Net spin moment per atom and Fermi velocity across crystals of space group Cmcm, as calculated

Each of the 6 crystals of space group Cmcm in this table has its net spin moment per atom and Fermi velocity from a PBEsol calculation run in VASP 6.6.1.

```
crystal  net moment per atom (μB)  mean Fermi velocity (×10⁵ m/s)
Co                          1.597                             3.0
GdGa                        3.747                             2.9
MnB                         0.818                             2.7
Ni                          0.633                             2.2
CoRh                        1.104                             2.1
CePt                        0.192                             1.3
```

Where the Fermi velocity is higher, the net spin moment per atom is usually larger too. The rule does not hold for every pair. Co has a higher Fermi velocity than GdGa (3.0 ×10⁵ m/s against 2.9 ×10⁵ m/s), yet a smaller net spin moment per atom (1.597 μB against 3.747 μB). Across the table, net spin moments per atom run from 0.192 μB for CePt to 3.747 μB for GdGa.